## Table of Fermi velocity and density of states near the Fermi level: crystals of three elements

For 13 crystals of three elements, the Fermi velocity and density of states near the Fermi level given here were computed at the PBE level using FLEUR. The mean atomic mass is not a calculated result but follows directly from the chemical formula.

```
crystal           mean Fermi velocity (×10⁵ m/s)  DOS within 0.2 eV of the Fermi level (states/eV per atom)  mean atomic mass (u)
TiTaCo (P3m1)                               2.00                                                      1.432                 95.92
ZrTiH2 (Pmmm)                               2.82                                                      0.593                 35.28
TaCoW (P3m1)                                3.01                                                      1.168                141.24
CoIrSi2 (P4/mmm)                            3.17                                                      0.742                 76.83
NiAgRu2 (P4mm)                              3.18                                                      1.151                 92.18
ScNbH2 (Pmmm)                               3.18                                                      0.462                 34.97
VNiPd (Imm2)                                3.27                                                      0.920                 72.02
NiPtRu2 (Cmmm)                              3.40                                                      1.578                113.98
ZrCoSi2 (P4/mmm)                            3.85                                                      0.646                 51.58
Hf2PN (R-3m)                                4.11                                                      0.228                100.49
GaSbP2 (P-4m2)                              5.12                                                      0.451                 63.36
NiCu2Hg (P4/mmm)                            5.15                                                      0.321                 96.59
MgSiAs2 (R-3m)                              6.25                                                      0.436                 50.56
```

Crystals with a higher density of states near the Fermi level tend to have a lower Fermi velocity, although the trend is not without exceptions. The trend does not hold for NiPtRu2 and ZrTiH2. Although the density of states near the Fermi level of NiPtRu2 is higher (1.578 states/eV per atom compared with 0.593 states/eV per atom), its Fermi velocity of 3.40 ×10⁵ m/s is higher than the 2.82 ×10⁵ m/s of ZrTiH2. The Fermi velocity is highest for MgSiAs2 and lowest for TiTaCo, with values of 6.25 ×10⁵ m/s and 2.00 ×10⁵ m/s respectively.